Volume per atom and lattice parameter c of crystals of space group R-3c

Listed below are volume per atom and lattice parameter c for 8 crystals of space group R-3c. None of the values is measured, since all come from vdW-DF-C09 calculations in SIESTA.

```
crystal  volume per atom (Å³)    c (Å)
InF3                   14.116  14.8300
CaCO3                  12.096  16.7819
TaCuO3                 11.010  14.0521
NbCuO3                 11.002  14.1486
LiNbO3                 10.683  13.6131
Al2O3                   8.706  13.0299
AlH3                    8.246  11.9352
AlBO3                   7.995  13.6886
```

InF3 shows the largest volume per atom in the table, with 14.116 Å³. AlBO3 lies at the other end, with 7.995 Å³. Where the volume per atom is larger, the lattice parameter c is usually larger as well. A counterexample is found in Al2O3 and AlBO3. With 8.706 Å³ against 7.995 Å³, Al2O3 has the larger volume per atom. With 13.0299 Å against 13.6886 Å, its lattice parameter c is still smaller than that of AlBO3. Crystals that contain aluminium number 3 in this table. Their mean volume per atom is 8.316 Å³, compared with 11.781 Å³ for the others.